Using SevenNet, the density and volume per atom of the 9 crystals of space group I4/mcm collected in this table were computed with SevenNet-0+D3(BJ). As for the mean atomic mass, it is fixed by the formula and does not depend on the calculations.

```
crystal   density (g/cm³)  mean atomic mass (u)  volume per atom (Å³)
CsPb2Cl5              4.9                 90.57                  30.5
LaLuO3                8.4                 72.38                  14.3
SrZrO3                5.3                 45.37                  14.1
SrHfO3                7.6                 62.82                  13.7
SrSnO3                6.3                 50.87                  13.5
LaScO3                5.9                 46.37                  13.1
SrTiO3                5.1                 36.70                  12.0
AlBiO3                8.8                 56.79                  10.7
AlInO3                6.2                 37.96                  10.2
```

Crystals with a larger volume per atom tend to have a higher mean atomic mass as well. An exception is SrZrO3: its volume per atom (14.1 Å³) is larger than that of AlBiO3 (10.7 Å³), yet its mean atomic mass, 45.37 u, is lower than that of AlBiO3 (56.79 u). Along the series SrTiO3 12.0 Å³, SrZrO3 14.1 Å³, SrHfO3 13.7 Å³, where one element moves down its group, the volume per atom does not change in one direction throughout.